The following table collects the outward shift of the neighbours and density of states near the Fermi level for 9 point defects in crystals that contain aluminium. Every entry comes from a calculation with r2SCAN in VASP 6.6.1.

| crystal | crystal structure | defect | mean outward shift of neighbours (Å) | DOS within 0.4 eV of the Fermi level (states/eV per atom) |
|---|---|---|---|---|
| Al4PN3 | P3m1 | N vacancy (site 1 of 3), cell of 31 atoms | -0.05 | 0.11 |
| AlBSb2 | R3m | Al vacancy, cell of 27 atoms | -0.32 | 0.18 |
| TiAl6W | Cmmm | Ti vacancy, cell of 31 atoms | -0.01 | 0.29 |
| ZrAl3 | I4/mmm | Al vacancy (site 1 of 3), cell of 31 atoms | -0.02 | 0.30 |
| Al5Ni | P2/m | Ni-on-Al antisite (next to 10 Al and 2 Ni), cell of 36 atoms | -0.06 | 0.35 |
| AlInSbAs | R3m | As vacancy, cell of 27 atoms | 0.00 | 0.35 |
| Al8Cu3Ru | C222 | Al vacancy (next to 11 Al and 4 Cu), cell of 35 atoms | -0.01 | 0.36 |
| Ti2AlN | P6_3/mmc | Ti vacancy, cell of 31 atoms | 0.08 | 0.41 |
| Ti2AlCu | Pmmm | Ti-on-Cu antisite, cell of 32 atoms | 0.05 | 0.90 |

Of all the crystals listed, the Ti vacancy in Ti2AlN has the largest outward shift of the neighbours, 0.08 Å, while the Al vacancy in AlBSb2 has the smallest, -0.32 Å. As a rule, density of states near the Fermi level and outward shift of the neighbours move together in this table. A higher density of states near the Fermi level tends to come with a larger outward shift of the neighbours, though not in every case. An exception appears with the Ni-on-Al antisite in Al5Ni and the Ti vacancy in TiAl6W. Although the Ni-on-Al antisite in Al5Ni has the higher density of states near the Fermi level (0.35 states/eV per atom against 0.29 states/eV per atom), its outward shift of the neighbours of -0.06 Å is smaller than the -0.01 Å of the Ti vacancy in TiAl6W. If we pick out the 3 crystals that contain titanium, their mean outward shift of the neighbours is 0.04 Å, compared with -0.08 Å for the remaining ones.